The table lists band gaps for 14 crystals of space group I4_1/a, calculated with PBEsol in CP2K. Mean atomic masses are taken from the formulas, not from the calculations.

| crystal | mean atomic mass (u) | band gap (eV) |
|---|---|---|
| ZrSiO4 | 30.6 | 4.191 |
| SrMoO4 | 41.3 | 3.660 |
| YAsO4 | 38.0 | 3.473 |
| CaMoO4 | 33.3 | 3.283 |
| AgReO4 | 59.7 | 1.802 |
| VInO4 | 38.3 | 1.586 |
| SnSiO4 | 35.1 | 1.474 |
| AgTcO4 | 44.8 | 1.367 |
| BaMoS4 | 60.3 | 0.953 |
| BaWSe4 | 106.2 | 0.850 |
| NbO2 | 41.6 | 0.419 |
| AgIO4 | 49.8 | 0.000 |
| HfGeS4 | 63.2 | 0.000 |
| WSbO4 | 61.6 | 0.000 |

The table shows a tendency for the mean atomic mass to be lower in crystals whose band gap is larger. The tendency does not hold in every case. Compare SrMoO4 and SnSiO4: the former has the larger band gap (3.660 eV against 1.474 eV), but its mean atomic mass is higher (41.3 u against 35.1 u). The comparison of AgReO4 with NbO2 is also not in line with the tendency: AgReO4 has the larger band gap of the two (1.802 eV for AgReO4, 0.419 eV for NbO2), and nevertheless its mean atomic mass is higher (59.7 u for AgReO4, 41.6 u for NbO2). Mean band gap: 1.932 eV for the 11 crystals that contain oxygen, 0.601 eV for the rest. The band gaps given here, calculated with PBEsol, are expected to be smaller than measured band gaps in most cases.